The formation energy and minimum direct gap in this table were calculated for 9 crystals that contain hafnium with LDA. The calculations were run in Quantum ESPRESSO 7.5.

```
crystal    structure  formation energy (eV/atom)  minimum direct gap (eV)
Ba2ZrHfO6      Fm-3m                      -3.725                     3.37
HfSi7C8         P3m1                      -0.186                     1.37
CaHfS3          P3m1                      -1.757                     1.39
HfWO5         Pmn2_1                      -2.948                     0.75
ZrHfO4            Pc                      -3.907                     4.21
HfTiSn2O6      Fm-3m                      -2.650                     1.73
HfSi3O8          R3m                      -3.168                     4.45
Hf3TiO8         Immm                      -3.767                     2.66
BaHf2PbO6     P4/mmm                      -3.338                     3.69
```

Of all entries, HfWO5 has the smallest minimum direct gap at 0.75 eV, and HfSi3O8 the largest at 4.45 eV. Where the minimum direct gap is larger, the formation energy is mostly lower. Not every pair follows the pattern. For HfSi3O8 and Hf3TiO8, the minimum direct gaps are 4.45 eV and 2.66 eV, so HfSi3O8 has the larger minimum direct gap, yet the formation energies are -3.168 eV/atom and -3.767 eV/atom, and the formation energy of HfSi3O8 is the higher one.